The following table holds 6 films that contain titanium together with their density of states near the Fermi level and work function, all calculated by me with LDA in SIESTA 5.4.2. I took the crystal structures from earlier relaxations with PBEsol.

```
crystal       crystal structure    film  DOS within 0.2 eV of the Fermi level (states/eV per atom)  work function (eV)
TiZnTe4(100)               P2/m   5.9 Å                                                       0.35               5.373
TiSb2(101)               I4/mcm   4.3 Å                                                       0.94               4.592
TiO(11-20)              WC type   4.2 Å                                                       1.14               3.092
TiNbGe2(100)               Cmmm   7.2 Å                                                       0.95               4.048
Ti2CN(110)               P4/mmm   4.2 Å                                                       0.36               3.530
TiVC2(110)               P4/mmm  12.6 Å                                                       0.35               4.299
```

In most cases, the crystal with the larger work function has the lower density of states near the Fermi level. The tendency does not hold for TiSb2(101) and Ti2CN(110): although the work function of TiSb2(101) (4.592 eV) is larger than that of Ti2CN(110) (3.530 eV), the density of states near the Fermi level of TiSb2(101) (0.94 states/eV per atom) is higher than that of Ti2CN(110) (0.36 states/eV per atom).